### Computed mean nearest-neighbour distance and surface energy of selected films with (100) faces

We calculated the mean nearest-neighbour distance and surface energy of 10 films with (100) faces with PET-OMat-S in UPET, and the table summarizes the results.

```
crystal,crystal structure,film,mean nearest-neighbour distance (Å),surface energy (J/m²)
TiVO4(100),Cmmm,12.9 Å,1.8668,0.293
TiO2(100),Pbcn,4.5 Å,1.8003,0.995
VO2(100),rutile,4.5 Å,1.8422,1.003
Al5Ni2(100),C2/m,13.3 Å,2.4677,1.054
Ta2NbC3(100),C2/m,6.7 Å,2.1798,1.241
CoNi2Si6(100),I4/mmm,7.6 Å,2.3181,1.377
Pt2Si(100),I4/mmm,5.9 Å,2.4504,1.455
VAl3(100),I4/mmm,5.6 Å,2.6551,1.841
RuMoGe2(100),P2_1,14.7 Å,2.4864,1.845
MnP(100),Pnma,7.8 Å,2.2854,2.289
```

- The mean nearest-neighbour distance and the surface energy tend to go together in this table: a larger mean nearest-neighbour distance usually comes with a higher surface energy.
- The trend does not hold for Al5Ni2(100) and MnP(100). The mean nearest-neighbour distance is 2.4677 Å for Al5Ni2(100) and 2.2854 Å for MnP(100), while the surface energy is 1.054 J/m² and 2.289 J/m² respectively, so the surface energy of Al5Ni2(100) is lower.
- The mean nearest-neighbour distance ranges from 1.8003 Å for TiO2(100) to 2.6551 Å for VAl3(100).
- Although the mean nearest-neighbour distance of CoNi2Si6(100) (2.3181 Å) is close to that of MnP(100) (2.2854 Å), their surface energies differ clearly, at 1.377 J/m² and 2.289 J/m².